Calculated lattice parameter a, maximum atomic spin moment, density of states near the Fermi level and minimum optical phonon frequency for crystals with the cubic Laves structure

The lattice parameter a, maximum atomic spin moment, density of states near the Fermi level and minimum optical phonon frequency shown here for 10 crystals with the cubic Laves structure were obtained by calculation, with PBEsol as the method and VASP as the program.

| crystal | a (Å) | max. spin moment of an atom (μB) | DOS within 0.2 eV of the Fermi level (states/eV per atom) | min. optical phonon at Γ (cm⁻¹) |
|---|---|---|---|---|
| ScFe2 | 6.84 | 1.5 | 0.7 | 194.7 |
| YFe2 | 7.12 | 1.7 | 1.0 | 151.5 |
| HfFe2 | 6.87 | 1.7 | 0.8 | 147.9 |
| LuFe2 | 7.01 | 1.6 | 0.9 | 142.6 |
| LuCo2 | 6.95 | 1.0 | 1.2 | 115.2 |
| ThFe2 | 7.25 | 1.7 | 1.4 | 110.4 |
| LuMn2 | 7.01 | 0.3 | 1.3 | 102.9 |
| TaCo2 | 6.64 | 0.3 | 1.4 | -63.6 |
| NbCo2 | 6.64 | 0.0 | 1.6 | -77.2 |
| MgRu2 | 7.20 | 0.4 | 1.3 | -93.3 |

The density of states near the Fermi level and the minimum optical phonon frequency tend to run against each other. Where the density of states near the Fermi level is higher, the minimum optical phonon frequency is mostly lower. One exception is ThFe2 compared with MgRu2. Although the density of states near the Fermi level of ThFe2 is higher, at 1.4 states/eV per atom against 1.3 states/eV per atom, its minimum optical phonon frequency of 110.4 cm⁻¹ is higher than the -93.3 cm⁻¹ of MgRu2. Among the crystals, 5 contain iron. Their mean density of states near the Fermi level is 1.0 states/eV per atom, whereas that of the others is 1.4 states/eV per atom. Of all the crystals listed, NbCo2 has the highest density of states near the Fermi level (1.6 states/eV per atom) and ScFe2 the lowest (0.7 states/eV per atom). If we look down the frequency column and find a negative number, we should take it as an imaginary frequency. That is the sign that the structure would not remain stable in this arrangement.